**Maximum atomic spin moment and gap between filled and empty levels calculated for point defects in crystals that contain zirconium**

For 17 point defects in crystals that contain zirconium we calculated the maximum atomic spin moment and gap between filled and empty levels with PBE, using VASP. The results are collected in the table below. Prior to these calculations, all structures were relaxed with PBEsol.

```
crystal,crystal structure,defect,max. spin moment of an atom (μB),gap between filled and empty levels (eV)
Ba2ZrTiO6,Fm-3m,"V-doped, cell of 40 atoms",0.807,0.044
Zr2AuIrSn2,R3m,"Fe-doped, cell of 24 atoms",0.799,0.000
Zr3HfO8,I-42m,"Ta-doped, cell of 24 atoms",0.613,0.000
ZrO2,I4_1/amd,"Nb-doped, cell of 30 atoms",0.612,0.000
Zr3TiO8,I-42m,"H interstitial, cell of 25 atoms",0.520,0.090
ZrSiO4,I4_1/a,12.5% N,0.512,0.954
ZrHfO4,P-4m2,"6.25% N, −1% biaxial strain in the (001) plane",0.415,0.189
ZrHf2TiO8,P-42m,"Ta-doped, cell of 48 atoms",0.414,0.048
ZrHfTi2O8,Pm,"H interstitial, cell of 25 atoms",0.305,0.000
ZrHfSi2O8,I-4m2,"Zr vacancy, cell of 47 atoms",0.266,0.000
ZrSiC2,R3m,"B-doped, +3.6% biaxial strain in the (0001) plane, cell of 28 atoms",0.203,0.000
ZrSn3S8,R-3m,"P-doped, cell of 24 atoms",0.202,0.000
ZrTiO4,I-4m2,"Bi-doped, −1% biaxial strain in the (001) plane, cell of 30 atoms",0.182,0.133
ZrHf3O8,Pmm2,"Bi-doped, cell of 24 atoms",0.158,0.036
ZrHf2Si3N8,P1,"N vacancy (site 1 of 8), cell of 27 atoms",0.100,0.242
ZrHfSO3,Pmm2,"Zr interstitial, cell of 25 atoms",0.008,0.000
Ba3Zr2O7,I4/mmm,"O vacancy (site 2 of 3), cell of 23 atoms",0.007,0.000
```

We find no evident correlation between the maximum atomic spin moment and the gap between filled and empty levels across these crystals. The H interstitial in Zr3TiO8 and ZrSiO4 with 12.5% N are almost indistinguishable in maximum atomic spin moment (0.520 μB against 0.512 μB), yet their gap between filled and empty levels differs substantially, being 0.090 eV for the H interstitial in Zr3TiO8 and 0.954 eV for ZrSiO4 with 12.5% N.